## Numerical experiment: electron affinity and minimum direct gap of films that contain mercury

The table lists the electron affinity and minimum direct gap of 18 films that contain mercury, all calculated with r2SCAN in VASP.

| crystal | crystal structure | film | electron affinity (eV) | minimum direct gap (eV) |
|---|---|---|---|---|
| HgS(110) | zinc blende | 12.5 Å | 5.051 | 0.7 |
| Hg5TeSe4(100) | I-4m2 | 6.6 Å | 4.545 | 0.8 |
| CdHg4Te5(100) | I-4m2 | 6.9 Å | 4.083 | 1.0 |
| GaHgSbTe(11-20) | R3m | 8.9 Å | 4.073 | 1.1 |
| MgCdHg3S5(100) | Imm2 | 6.2 Å | 4.449 | 1.2 |
| ZnHgTeSe(11-20) | P3m1 | 8.6 Å | 4.271 | 1.4 |
| MgHgSe2(11-20) | R3m | 10.7 Å | 4.445 | 1.5 |
| ZnHgSe2(11-20) | R3m | 6.2 Å | 4.270 | 1.5 |
| Zn5HgTe6(010) | Cm | 19.5 Å | 3.740 | 1.5 |
| Zn3Hg2SeS4(11-20) | R3m | 7.9 Å | 4.305 | 1.8 |
| MgHgTeSe(11-20) | R3m | 8.9 Å | 3.900 | 1.8 |
| Cd5HgS6(010) | Cm | 6.3 Å | 4.073 | 1.9 |
| Zn2CdHg3Te6(010) | Cm | 6.7 Å | 3.695 | 1.9 |
| Cd2HgTe2Se(11-20) | P3m1 | 4.5 Å | 3.676 | 1.9 |
| Zn2Cd2HgS5(11-20) | R3m | 8.0 Å | 4.210 | 2.0 |
| CdHgTeSe(11-20) | P3m1 | 4.6 Å | 3.670 | 2.1 |
| Cd4HgS5(11-20) | R3m | 4.1 Å | 3.866 | 2.2 |
| Mg3HgSe2S2(11-20) | P3m1 | 4.1 Å | 3.345 | 3.0 |

On the whole, the electron affinity is smaller where the minimum direct gap is larger. The tendency fails for Zn2Cd2HgS5(11-20) relative to Zn5HgTe6(010): the minimum direct gap is larger for Zn2Cd2HgS5(11-20) (2.0 eV, as against 1.5 eV), whereas the electron affinity is larger (4.210 eV, as against 3.740 eV). HgS(110) shows the largest electron affinity in the table (5.051 eV), Mg3HgSe2S2(11-20) the smallest (3.345 eV).